Calculations were carried out with UPET at the PET-MAD-S 1.6+D3(BJ) level for 18 crystals that contain tungsten. The volume per atom and density obtained are listed below. The mean atomic mass is not a result of the calculations but follows directly from the chemical formula.

```
crystal    structure  volume per atom (Å³)  mean atomic mass (u)  density (g/cm³)
AlWO4           C2/m                   9.8                  45.8             7.73
W3MoS8            Cm                  17.8                  75.3             7.01
WMoSeS3           Cm                  18.5                  75.8             6.79
CrWSe2S2        P3m1                  18.5                  76.3             6.87
WMoSe2S2          Pm                  19.1                  83.6             7.29
W4SeS7            Cm                  18.3                  86.6             7.85
W3SeS5            Cm                  18.3                  87.9             7.98
WMoTeSeS2       P3m1                  20.2                  91.7             7.56
W4Se3S5           Cm                  18.9                  94.4             8.27
WSeS            C2/m                  19.4                  98.3             8.39
W2TeS3          P3m1                  19.5                  98.6             8.38
W4Se5S3         P3m1                  19.7                 102.2             8.64
W2Se3S         P-6m2                  20.0                 106.1             8.80
WMoTe2SeS       P3m1                  22.0                 107.7             8.13
W4Se7S          P3m1                  20.4                 110.0             8.95
W2TeSe2S        P3m1                  21.0                 114.2             9.01
W2TeSe3         P3m1                  21.8                 122.0             9.29
WTeSe           C2/m                  23.2                 130.1             9.31
```

The largest volume per atom in the table is found for WTeSe (23.2 Å³), and the smallest for AlWO4 (9.8 Å³). The volume per atom and the mean atomic mass are found to rise together in most cases. A departure from this tendency is seen for WMoTeSeS2 and W2TeS3. Although the volume per atom of WMoTeSeS2 (20.2 Å³) is larger than that of W2TeS3 (19.5 Å³), its mean atomic mass is lower, at 91.7 u against 98.6 u. When the crystals are divided according to whether they contain selenium, mean volumes per atom of 20.0 Å³ (for the 15 that do) and 15.7 Å³ (for the others) are found.